The mean nearest-neighbour distance and electron affinity of 10 films that contain bismuth are listed in the table below. All values were calculated with PBEsol in GPAW 26.7.0.

| crystal | crystal structure | film | mean nearest-neighbour distance (Å) | electron affinity (eV) |
|---|---|---|---|---|
| CsNa2Bi(110) | Heusler | 5.7 Å | 3.28 | 2.0 |
| Na3Bi(110) | Fm-3m | 5.4 Å | 3.14 | 2.9 |
| Na2LiBi(10-10) | – | 9 Å, Li at the surface | 2.87 | 3.4 |
| GaBi(110) | – | 9 Å, Bi at the surface | 2.73 | 4.0 |
| AlGaBi2(11-20) | P3m1 | 8.9 Å | 2.72 | 3.9 |
| TlBiS2(11-20) | R-3m | 4.1 Å | 2.66 | 3.1 |
| ZnBi(001) | Pbca | 8.3 Å | 2.61 | 4.0 |
| AgBiSCl2(100) | Cmcm | 8.0 Å | 2.57 | 4.3 |
| Bi2TeO2(101) | – | 8 Å, Bi at the surface | 2.35 | 3.2 |
| TaBiO4(110) | I4_1/amd | 10.5 Å | 1.92 | 4.4 |

Crystals with a larger electron affinity tend to have a smaller mean nearest-neighbour distance. Counter to the trend, GaBi(110) shows a mean nearest-neighbour distance of 2.73 Å, which is larger than the 2.35 Å found for Bi2TeO2(101), even though GaBi(110) has the larger electron affinity (4.0 eV against 3.2 eV). The largest mean nearest-neighbour distance in the table is found for CsNa2Bi(110) (3.28 Å), and the smallest mean nearest-neighbour distance for TaBiO4(110) (1.92 Å).